## Computed maximum zone-centre phonon frequency without LO shift and lattice thermal conductivity at 300 K for a set of crystals that contain phosphorus

Calculations with PET-OMat-S in UPET provide the maximum zone-centre phonon frequency without LO shift and lattice thermal conductivity at 300 K of 7 crystals that contain phosphorus, which are set out in the table below.

\begin{tabular}{lrrr}
\hline
crystal & structure & max. phonon at Γ, no LO shift (cm⁻¹) & lattice thermal conductivity at 300 K (W/(m K)) \\
\hline
In3SbP2 & I-4m2 & 282 & 11 \\
BP & zinc blende & 798 & 409 \\
Ga2InAsP2 & P3m1 & 348 & 27 \\
In2BP3 & I-4m2 & 585 & 10 \\
AlB3P4 & P-43m & 693 & 86 \\
AlIn3P4 & P-43m & 380 & 33 \\
In6SbP5 & P3m1 & 312 & 9 \\
\hline
\end{tabular}

In most cases, a crystal whose maximum zone-centre phonon frequency without LO shift is higher than that of another also has the higher lattice thermal conductivity at 300 K of the two, though some pairs depart from this pattern. In2BP3 runs against this tendency: its maximum zone-centre phonon frequency without LO shift of 585 cm⁻¹ is higher than that of Ga2InAsP2 (348 cm⁻¹), yet its lattice thermal conductivity at 300 K, 10 W/(m K), is lower than the 27 W/(m K) found for Ga2InAsP2. The 3 crystals that contain boron have a mean maximum zone-centre phonon frequency without LO shift of 692 cm⁻¹, while the remaining ones have a mean of 330 cm⁻¹. Within this set, BP has the highest maximum zone-centre phonon frequency without LO shift, at 798 cm⁻¹, whereas In3SbP2 has the lowest maximum zone-centre phonon frequency without LO shift, at 282 cm⁻¹.